**Results for crystals that contain tin: mean nearest-neighbour distance, density and formation energy**

For this table we calculated the mean nearest-neighbour distance, density and formation energy of 10 crystals that contain tin, using r2SCAN+rVV10 as implemented in VASP. The mean atomic mass is not a calculated result. It follows directly from the formula.

```
crystal             mean nearest-neighbour distance (Å)  mean atomic mass (u)  density (g/cm³)  formation energy (eV/atom)
MgSn5O6 (Pmm2)                                     2.13                  59.5            5.767                       -1.63
NaSn2BiO6 (P4/mmm)                                 2.16                  56.5            7.241                       -1.74
NaLaSn2O6 (P4/mmm)                                 2.17                  49.5            6.278                       -2.46
Zr2Ge2SnC (P3m1)                                   2.43                  76.4            5.858                        0.21
GeSnSeS3 (P3m1)                                    2.52                  61.1            4.573                       -0.38
MgSn5S6 (P4mm)                                     2.65                  67.5            4.488                       -0.56
HgSnSe2 (P-6m2)                                    2.67                 119.3            5.671                       -0.11
SnS (rock salt)                                    2.89                  75.4            5.185                       -0.48
Sn2Sb2Te5 (R3m)                                    3.01                 124.3            6.234                       -0.18
SnPb (P4/mmm)                                      3.09                 163.0            8.884                        0.14
```

As a rule of thumb for this set, the higher the formation energy, the higher the mean atomic mass, with some exceptions. An example that goes the other way: the formation energy of Zr2Ge2SnC (0.21 eV/atom) is higher than that of Sn2Sb2Te5 (-0.18 eV/atom), and still Zr2Ge2SnC has a lower mean atomic mass, 76.4 u compared with 124.3 u. Grouping the rows helps here: the crystals that contain oxygen, 3 in all, have a mean formation energy of -1.94 eV/atom, and the others have a mean of -0.19 eV/atom.